# Calculated maximum atomic spin moments of crystals that contain barium

Given below are maximum atomic spin moments of 8 crystals that contain barium, as calculated with PBE using GPAW. No calculation was needed for the mean atomic mass, which follows directly from the formula.

```
crystal    structure  max. spin moment of an atom (μB)  mean atomic mass (u)
BaMnPbBi        Imm2                              3.73                 152.1
BaCoSnTe4        I-4                              2.00                 117.9
Ba2MnS3          P-6                              4.10                  71.0
BaMn2P2       I4/mmm                              1.53                  61.8
Ba2LaRuO6        R-3                              2.01                  61.1
Ba2ZrRuO6       C2/m                              1.39                  56.3
Ba2MnCrO6     P4/mmm                              2.94                  47.8
BaCaMn2O6      Fm-3m                              2.65                  38.3
```

The maximum atomic spin moment and the mean atomic mass appear unrelated here. At 4.10 μB, the maximum atomic spin moment of Ba2MnS3 is the largest in the table. The smallest is that of Ba2ZrRuO6, at 1.39 μB.